For 18 crystals that contain manganese I ran rigid-ion Morse calculations in LAMMPS. The table shows the resulting density and mean nearest-neighbour distance. The mean atomic mass column comes straight from the chemical formula, not from the calculations.

\begin{tabular}{lrrrr}
\hline
crystal & structure & density (g/cm³) & mean atomic mass (u) & mean nearest-neighbour distance (Å) \\
\hline
MgMnO2 & P3m1 & 3.547 & 27.81 & 2.01 \\
Li2MnO2 & P-3m1 & 3.590 & 20.16 & 2.04 \\
Ca3MnO4 & C2/m & 3.821 & 29.90 & 2.32 \\
Mg4MnO5 & I4/mmm & 3.929 & 23.22 & 2.11 \\
Mg3MnO4 & Pm-3m & 4.030 & 23.98 & 2.15 \\
TiMn2O4 & spinel & 4.473 & 31.68 & 1.92 \\
MgMnO2 & P2\_1/m & 4.521 & 27.81 & 2.14 \\
MgMnO2 & R-3m & 4.523 & 27.81 & 2.16 \\
Mn2SiO4 & spinel & 4.537 & 28.85 & 1.80 \\
Ti2Mn3NiO8 & R-3m & 4.634 & 31.95 & 1.90 \\
TiMnO3 & Imma & 4.674 & 30.16 & 1.98 \\
MnZnO2 & Pmc2\_1 & 4.980 & 38.08 & 1.99 \\
ZrMnO3 & R-3 & 5.081 & 38.83 & 2.10 \\
MnZn2O3 & Imm2 & 5.235 & 38.95 & 1.98 \\
Ba2MnO3 & C2/c & 5.715 & 62.93 & 2.26 \\
Mn2NiO3 & P-3m1 & 5.812 & 36.09 & 2.17 \\
MnCoO2 & R-3m & 5.921 & 36.47 & 2.16 \\
MnNiO2 & P4/mmm & 6.018 & 36.41 & 2.16 \\
\hline
\end{tabular}

As far as I can tell, the density doesn't follow the mean nearest-neighbour distance here, in either direction. The mean nearest-neighbour distance ranges from 1.80 Å for Mn2SiO4 up to 2.32 Å for Ca3MnO4. With a mean nearest-neighbour distance of 2.16 Å for MgMnO2 (R-3m) and 2.17 Å for Mn2NiO3, the two are close, yet the density comes out at 4.523 g/cm³ and 5.812 g/cm³.